Results for crystals of three elements: density, band gap and mean nearest-neighbour distance

For 10 crystals of three elements, the density, band gap and mean nearest-neighbour distance were calculated with optB88-vdW, using SIESTA 5.4.2, and are collected in the following table. The mean atomic mass is listed for reference. It follows from the formula and is not a result of the calculations.

| crystal | structure | density (g/cm³) | band gap (eV) | mean nearest-neighbour distance (Å) | mean atomic mass (u) |
|---|---|---|---|---|---|
| MnBiTe3 | C2/m | 6.93 | 0.0 | 2.81 | 129.3 |
| Pt2SiGe | P2_1/m | 12.27 | 0.0 | 2.48 | 122.7 |
| NiPtRu2 | P2/m | 13.78 | 0.0 | 2.67 | 114.0 |
| Ni3Sn2Sb2 | C2/m | 8.18 | 0.0 | 2.61 | 93.9 |
| LaSBr | P4/nmm | 5.24 | 1.1 | 2.93 | 83.6 |
| Co2NiRu | P4/mmm | 9.92 | 0.0 | 2.54 | 69.4 |
| NaFeAs | P4/nmm | 4.90 | 0.0 | 2.56 | 51.3 |
| TiBr2F2 | Cmmm | 3.35 | 0.4 | 2.14 | 49.1 |
| ZnBeO2 | Pmn2_1 | 4.71 | 2.5 | 1.74 | 26.6 |
| Ca2RuH6 | Fm-3m | 3.35 | 2.5 | 1.91 | 20.8 |

The largest mean nearest-neighbour distance in the table is found for LaSBr (2.93 Å), and the smallest for ZnBeO2 (1.74 Å). Where the mean atomic mass is higher, the mean nearest-neighbour distance is mostly larger too. This does not hold for Pt2SiGe and LaSBr. The mean atomic mass of Pt2SiGe is higher (122.7 u against 83.6 u), but its mean nearest-neighbour distance is smaller, at 2.48 Å against 2.93 Å.